Calculated volume per atom, density and density of states near the Fermi level of crystals of two elements

Calculations with LDA in GPAW yield the volume per atom, density and density of states near the Fermi level of the 10 crystals of two elements in the table. No calculation is needed for the mean atomic mass, which follows from the formula.

| crystal | volume per atom (Å³) | mean atomic mass (u) | density (g/cm³) | DOS within 0.2 eV of the Fermi level (states/eV per atom) |
|---|---|---|---|---|
| PtRh (P4/mmm) | 14.002 | 149 | 17.67 | 1.691 |
| ZrPd3 (Cu3Au type) | 15.216 | 103 | 11.20 | 0.345 |
| ReB3 (R-3m) | 8.780 | 55 | 10.34 | 0.321 |
| Ag2O3 (Pn-3m) | 11.998 | 53 | 7.30 | 0.700 |
| SnC (R-3m) | 15.910 | 65 | 6.82 | 0.128 |
| NbP (rock salt) | 15.524 | 62 | 6.63 | 0.715 |
| Cu2O3 (Pn-3m) | 9.646 | 35 | 6.03 | 0.817 |
| MgGa5 (P-6m2) | 17.805 | 62 | 5.80 | 0.395 |
| Ge3Sn5 (P-43m) | 29.099 | 101 | 5.79 | 0.057 |
| SrSn (Cmcm) | 32.387 | 103 | 5.29 | 0.489 |

- No crystal in the table exceeds the volume per atom of SrSn (32.387 Å³), and none falls below that of ReB3 (8.780 Å³).
- The density and the volume per atom tend to move in opposite directions across the table.
- An exception is ZrPd3: its density is higher than that of Cu2O3 (11.20 g/cm³ against 6.03 g/cm³), yet its volume per atom is larger (15.216 Å³ against 9.646 Å³).
- The higher density of ZrPd3 compared with Cu2O3, despite more volume per atom, follows from its heavier atoms, 103 u on average against 35 u. Density being mean atomic mass divided by volume per atom, the mass difference prevails.
- PtRh likewise departs from the trend. With a higher density than ReB3 (17.67 g/cm³ against 10.34 g/cm³), it has a volume per atom that is larger, 14.002 Å³ against 8.780 Å³.
- Although PtRh has the larger volume per atom, it is the denser of the two, since its mean atomic mass of 149 u exceeds the 55 u of ReB3. The heavier atoms outweigh the extra room they occupy.
- Among the crystals, 3 contain tin. Their mean volume per atom is 25.799 Å³, that of the others 13.282 Å³.
- Although the density of MgGa5 (5.80 g/cm³) is close to that of Ge3Sn5 (5.79 g/cm³), their volume per atom differs clearly: 17.805 Å³ against 29.099 Å³.